### Results for crystals of space group Cmm2 that contain germanium: maximum zone-centre phonon frequency without LO shift, band gap and lattice parameter c

For 12 crystals of space group Cmm2 that contain germanium, the table reports the maximum zone-centre phonon frequency without LO shift, band gap and lattice parameter c as calculated with PBEsol in the unnamed plane-wave code.

| crystal | max. phonon at Γ, no LO shift (cm⁻¹) | band gap (eV) | c (Å) |
|---|---|---|---|
| WSiGe2O8 | 819 | 0.00 | 5.98 |
| Zr2TiGeO8 | 785 | 2.14 | 6.18 |
| SiGePb2O8 | 755 | 0.00 | 6.24 |
| TiNbSiGe | 383 | 0.00 | 7.54 |
| Hf2SiGeO8 | 835 | 2.74 | 6.05 |
| TiVSiGe | 388 | 0.00 | 7.41 |
| HfSiGe2O8 | 855 | 2.25 | 5.87 |
| SiGeSn2O8 | 811 | 1.46 | 6.02 |
| HfTiSiGe | 351 | 0.00 | 7.56 |
| Zr2SiGeO8 | 823 | 2.53 | 6.09 |
| SiGe2PbO8 | 805 | 0.76 | 5.96 |
| SiGe2SnO8 | 833 | 1.74 | 5.85 |

Of all entries, HfTiSiGe has the largest lattice parameter c (7.56 Å) and SiGe2SnO8 the smallest lattice parameter c (5.85 Å). The table shows a tendency for the maximum zone-centre phonon frequency without LO shift to be lower when the lattice parameter c is larger. Compared with SiGe2PbO8, Hf2SiGeO8 has a larger lattice parameter c (6.05 Å against 5.96 Å) and still a maximum zone-centre phonon frequency without LO shift that is higher (835 cm⁻¹ against 805 cm⁻¹). The mean lattice parameter c is 6.03 Å for the 9 crystals that contain oxygen and 7.50 Å for all other entries. As a rule, PBEsol yields band gaps that are smaller than measured. Whether all of these crystals can be made does not follow from such calculations. Some exist only on paper.